Substitution energy, distance to the site's neighbours and gap between filled and empty levels of silicon-doped crystals that contain oxygen

Here are 8 silicon-doped crystals that contain oxygen, each with its substitution energy, distance to the site's neighbours and gap between filled and empty levels. The numbers come from calculations with PBEsol, run in the unnamed code.

| crystal | crystal structure | defect | substitution energy (eV) | mean distance to neighbours (Å) | gap between filled and empty levels (eV) |
|---|---|---|---|---|---|
| In2Ge2O7 | C2/m | Si-doped, cell of 33 atoms | -3.5 | 1.64 | 2.2 |
| La2MgGeO6 | R-3 | Si-doped, cell of 40 atoms | -3.1 | 1.81 | 4.3 |
| ZnGeO3 | Pnma | Si-doped, cell of 40 atoms | -2.7 | 1.83 | 2.1 |
| MgSnO3 | R-3 | Si-doped, cell of 40 atoms | -2.6 | 1.85 | 2.8 |
| Ga4CdO7 | C2/c | Si-doped, cell of 24 atoms | -1.6 | 1.66 | 0.0 |
| Al2GaInO6 | Cm | Si-doped, cell of 40 atoms | -1.3 | 1.83 | 0.0 |
| BaInBO3F2 | P-62c | Si-doped, cell of 48 atoms | 1.4 | 1.60 | 0.0 |
| Y2CN2O2 | P6_3/mmc | Si-doped, cell of 42 atoms | 1.8 | 1.58 | 2.0 |

On average, the gap between filled and empty levels is 2.9 eV for the 3 crystals that contain germanium. For the rest, it is 1.0 eV. Crystals with a higher substitution energy tend to have a smaller gap between filled and empty levels. The tendency does not hold for Si-doped Y2CN2O2 and Si-doped Ga4CdO7. Of the two, Si-doped Y2CN2O2 has the higher substitution energy, at 1.8 eV compared with -1.6 eV. But its gap between filled and empty levels of 2.0 eV is larger than the 0.0 eV of Si-doped Ga4CdO7.

The defects are all neutral. Their energies are given for atoms exchanged with the pure elements.